### Summary of elastic constant C12 and elastic constant C13 across crystals of four elements

Below are 19 crystals of four elements with their elastic constant C12 and elastic constant C13. All values were calculated with PBEsol in VASP 6.6.1.

```
crystal     structure  C12 (GPa)  C13 (GPa)
ScAl2InN4         R3m      138.8       94.8
KNa2AsO4        I-42m       23.7       34.2
ZnBe3Se2S2        R3m       47.2       42.2
LaScAl2O6       P-3m1      127.1      154.4
Mg2ZnCdSe4       P3m1       42.8       36.5
AlGa4As4P       I-4m2       26.3       52.5
AlGaIn2Sb4        R3m       31.8       26.2
Mg6TeSeO12        R-3       89.0       83.2
MgBeHg2Te4       P3m1       33.1       28.6
Al4GaInP6        P3m1       53.3       44.3
Li2TaPO6           R3       54.0      130.5
Y2Sc4InN7        I4mm       83.5      112.8
Li4BN2Cl       P4/mmm       36.2       -0.3
Ba2ZrPbO6      P4/mmm       74.2       75.1
Ta2VMoC2         P3m1      164.0      147.8
CaMg2PN        P4/mmm       57.1       25.5
GaBSbP           P3m1       48.8       26.5
YAl2InO6        P-3m1      135.3      146.8
CaZnAsF        P4/nmm       24.4       39.2
```

Ta2VMoC2 has the highest elastic constant C12 in the table, at 164.0 GPa, and KNa2AsO4 the lowest, at 23.7 GPa. There is a general tendency for the elastic constant C12 to be higher where the elastic constant C13 is higher. AlGa4As4P has a higher elastic constant C13 than CaMg2PN (52.5 GPa against 25.5 GPa), but its elastic constant C12, 26.3 GPa, is lower than that of CaMg2PN, 57.1 GPa. There's a further case with KNa2AsO4 and Li4BN2Cl. Of the two, KNa2AsO4 has the higher elastic constant C13, 34.2 GPa compared with -0.3 GPa, but its elastic constant C12 of 23.7 GPa is lower than the 36.2 GPa of Li4BN2Cl. Averaged over the 3 crystals that contain scandium, the elastic constant C12 is 116.5 GPa. For the others it is 58.8 GPa.